**Computed Debye temperature, mean nearest-neighbour distance and band gap of selected crystals of space group P-43m**

This table gives calculated values of the Debye temperature, mean nearest-neighbour distance and band gap for 18 crystals of space group P-43m. All calculations were carried out with LDA in VASP.

| crystal | elastic Debye temperature (K) | mean nearest-neighbour distance (Å) | band gap (eV) |
|---|---|---|---|
| Na5Li3Te4 | 211 | 2.96 | 2.39 |
| Cd3HgTe4 | 158 | 2.78 | 0.23 |
| Ge3As4 | 287 | 2.46 | 0.00 |
| Ga4Sb3As | 274 | 2.53 | 0.00 |
| Ga4PN3 | 549 | 2.01 | 0.00 |
| Sn3As4 | 227 | 2.63 | 0.42 |
| In4Sb3P | 211 | 2.66 | 0.00 |
| Cd4TeSe3 | 178 | 2.64 | 0.35 |
| InB3N4 | 903 | 1.69 | 3.41 |
| SiSn3C4 | 556 | 2.01 | 1.70 |
| B4AsN3 | 1249 | 1.68 | 0.49 |
| B4As3N | 794 | 1.82 | 0.30 |
| ZnBe3Se4 | 399 | 2.24 | 2.49 |
| Zn3BeSe4 | 310 | 2.30 | 1.91 |
| Si3As4 | 377 | 2.39 | 0.19 |
| Zn3CdTe4 | 211 | 2.63 | 1.05 |
| ZnCd3Te4 | 180 | 2.68 | 0.76 |
| Ga3InAs4 | 308 | 2.46 | 0.15 |

The Debye temperature ranges from 158 K for Cd3HgTe4 to 1249 K for B4AsN3. The mean nearest-neighbour distance and the Debye temperature broadly move in opposite directions. A crystal with a larger mean nearest-neighbour distance will usually have a lower Debye temperature, though not always. The trend does not hold everywhere. Compare Na5Li3Te4 and Cd4TeSe3, with a mean nearest-neighbour distance of 2.96 Å and 2.64 Å respectively. Although Na5Li3Te4 has the larger mean nearest-neighbour distance, its Debye temperature of 211 K is higher than the 178 K found for Cd4TeSe3. The mean Debye temperature is 982 K among the 3 crystals that contain boron and 296 K among the remainder. The series Si3As4 377 K, Ge3As4 287 K, Sn3As4 227 K differs in one element only, taken successively down its group. Along it, the Debye temperature falls each time.